For 11 sheets that contain tin, the effective hole mass, band gap and mean nearest-neighbour distance were calculated with rev-vdW-DF2 using VASP 6.6.1 and are given below.

```
crystal              form  hole mass (mₑ)  band gap (eV)  mean nearest-neighbour distance (Å)
HgSnSe2      single layer            0.14           0.36                                2.701
GeSnSeS          3 layers            0.46           0.61                                2.566
HfSn2SeS5    single layer            0.37           0.65                                2.573
Ge5Sn3Se5S3      2 layers            0.27           0.68                                2.570
SnSe2        single layer            0.36           0.69                                2.737
GeSnS2           3 layers            0.42           0.70                                2.507
Ge3SnSe4         2 layers            0.26           0.90                                2.594
Hf2SnS6      single layer            0.41           1.04                                2.524
ZnSnSeS          2 layers            1.82           1.26                                2.503
SnPS3            2 layers            0.52           1.60                                2.224
NbSn2BiO6    single layer            1.89           2.80                                2.076
```

In general, the mean nearest-neighbour distance is smaller where the band gap is larger. SnSe2 does not follow this tendency: its band gap is larger than that of GeSnSeS (0.69 eV compared with 0.61 eV), yet its mean nearest-neighbour distance is larger (2.737 Å compared with 2.566 Å). Of the crystals listed, NbSn2BiO6 has the largest band gap (2.80 eV) and HgSnSe2 the smallest (0.36 eV).